Record of effective hole mass, band gap and effective electron mass for crystals that contain tantalum

Below: effective hole mass, band gap and effective electron mass for 7 crystals that contain tantalum, as calculated with MS2 in VASP. The calculations started from structures already relaxed with PBE. The column for mean atomic mass came from the chemical formula alone, not from any calculation.

| crystal | structure | hole mass (mₑ) | mean atomic mass (u) | band gap (eV) | electron mass (mₑ) |
|---|---|---|---|---|---|
| TaSbO4 | Cmmm | 1.2 | 61 | 0.9 | 0.443 |
| TaNbO5 | Pmn2_1 | 2.3 | 51 | 2.4 | 0.597 |
| Li2TaNbO6 | R-3 | 1.8 | 38 | 2.9 | 0.615 |
| TaNbSe5 | Pmn2_1 | 0.7 | 96 | 0.8 | 0.778 |
| TaNbAl2O8 | C2/m | 1.7 | 38 | 1.8 | 0.894 |
| LuTaPb2O6 | R3 | 1.0 | 87 | 1.8 | 1.008 |
| YTaO4 | P2/c | 2.1 | 56 | 4.2 | 1.864 |

The largest band gap in the table was found for YTaO4, at 4.2 eV. The smallest band gap was that of TaNbSe5, at 0.8 eV. Crystals with a larger band gap mostly had a larger effective hole mass as well. Li2TaNbO6 and TaNbO5 were one exception. Although Li2TaNbO6 had the larger band gap (2.9 eV, against 2.4 eV for TaNbO5), its effective hole mass of 1.8 mₑ was smaller than the 2.3 mₑ of TaNbO5. Calculations like these do not tell whether a crystal can be made. Some of the crystals listed exist only on paper.